# Computed minimum direct gap, volume per atom and static permittivity across crystals of three elements

The table lists minimum direct gap, volume per atom and static permittivity for 8 crystals of three elements, all calculated with PBE in VASP 6.6.1.

| crystal | minimum direct gap (eV) | volume per atom (Å³) | static relative permittivity |
|---|---|---|---|
| Rb2PdCl6 (Fm-3m) | 1.311 | 29.3 | 7 |
| LiRhO2 (R-3m) | 1.366 | 9.7 | 32 |
| Mg3ZnO4 (Cm) | 2.521 | 12.2 | 7 |
| ScBN2 (R3m) | 2.607 | 10.1 | 36 |
| Ba2I2O (Cmmm) | 2.644 | 36.5 | 15 |
| NbAsO5 (P4/nmm) | 3.176 | 13.6 | 14 |
| Li3VO4 (Pmn2_1) | 3.995 | 10.9 | 7 |
| Ca3CdF8 (Pm-3m) | 5.087 | 14.0 | 9 |

The largest minimum direct gap in the table is that of Ca3CdF8 (5.087 eV), the smallest that of Rb2PdCl6 (1.311 eV). Plotted against the minimum direct gap, the volume per atom would show no clear pattern for these entries. Similar minimum direct gap, different volume per atom: ScBN2 has 2.607 eV and 10.1 Å³, Ba2I2O has 2.644 eV and 36.5 Å³.

Volumes from PBE tend to be a little too large, which makes the densities a little too low.